The table below covers 9 point defects in crystals that contain silicon and gives the distance to the site's neighbours and density of states near the Fermi level of each. PBE calculations in CP2K supply every value.

```
crystal	crystal structure	defect	mean distance to neighbours (Å)	DOS within 0.4 eV of the Fermi level (states/eV per atom)
NiPtSi2	Pmn2_1	6.25% In	2.702	0.30
ZrHfTi2Si4	Pm	25% As	2.708	0.47
Ni3PdSi4	Pm	6.25% In	2.657	0.30
WSiGe	P4/mmm	25% Zn	2.701	0.33
Pt2Ir2Si3Ge	Pm	8.33% As	2.654	0.19
LaTi3Si4	Pm	6.25% Sb	2.865	0.62
Si3Ge2C	Imm2	16.7% Ga, +1.6% biaxial strain in the (001) plane	2.249	0.20
SiGe2Pb	R3m	Ga-doped, cell of 28 atoms	2.548	0.17
SiSn	R-3m	25% Al	2.621	0.23
```

The distance to the site's neighbours and the density of states near the Fermi level tend to rise together: a larger distance to the site's neighbours usually comes with a higher density of states near the Fermi level. NiPtSi2 with 6.25% In and WSiGe with 25% Zn run against this tendency: NiPtSi2 with 6.25% In has the larger distance to the site's neighbours (2.702 Å against 2.701 Å), yet its density of states near the Fermi level is lower (0.30 states/eV per atom against 0.33 states/eV per atom). The mean density of states near the Fermi level is 0.22 states/eV per atom among the 4 crystals that contain germanium and 0.38 states/eV per atom among the others. The table's highest density of states near the Fermi level belongs to LaTi3Si4 with 6.25% Sb (0.62 states/eV per atom), its lowest to Ga-doped SiGe2Pb (0.17 states/eV per atom).